## Calculated density of states near the Fermi level and work function for films that contain nitrogen

Each of the 12 films that contain nitrogen in the table was calculated with PBEsol in GPAW, and the table gives the resulting density of states near the Fermi level and work function. Before these calculations, all structures were relaxed with PBE.

| crystal | crystal structure | film | DOS within 0.2 eV of the Fermi level (states/eV per atom) | work function (eV) |
|---|---|---|---|---|
| Zr2GaInC2N2(110) | – | 9 Å, Ga at the surface | 0.257 | 3.989 |
| Nb3CN2(001) | Immm | 9.5 Å | 0.475 | 3.510 |
| MoN(11-20) | WC type | 5.7 Å | 0.518 | 4.490 |
| Hf2CN(010) | Pmmn | 4.6 Å | 0.319 | 2.612 |
| ZrInCN(110) | – | 9 Å, In at the surface | 0.210 | 3.631 |
| In2B5N7(110) | – | 9 Å, In at the surface | 0.237 | 4.165 |
| Hf4CN(100) | Cmmm | 7.6 Å | 0.834 | 3.689 |
| Hf2TiCN2(10-10) | P-3m1 | 11.0 Å | 0.361 | 3.730 |
| ZrWN2(11-20) | P-6m2 | 7.3 Å | 0.317 | 2.945 |
| Ta5Mo2N7(11-20) | – | 10 Å, Mo at the surface | 0.450 | 4.554 |
| Zr2AlInC2N2(110) | – | 9 Å, Al at the surface | 0.229 | 4.015 |
| Zr2InTlC2N2(110) | – | 9 Å, Tl at the surface | 0.374 | 3.338 |

Among these crystals, Hf4CN(100) has the highest density of states near the Fermi level, 0.834 states/eV per atom, and ZrInCN(110) has the lowest, 0.210 states/eV per atom. Sorting the crystals by work function does not bring any clear order into their densities of states near the Fermi level. With work functions of 3.631 eV and 3.689 eV, ZrInCN(110) and Hf4CN(100) are almost alike in this respect, but the density of states near the Fermi level is 0.210 states/eV per atom for ZrInCN(110) and 0.834 states/eV per atom for Hf4CN(100).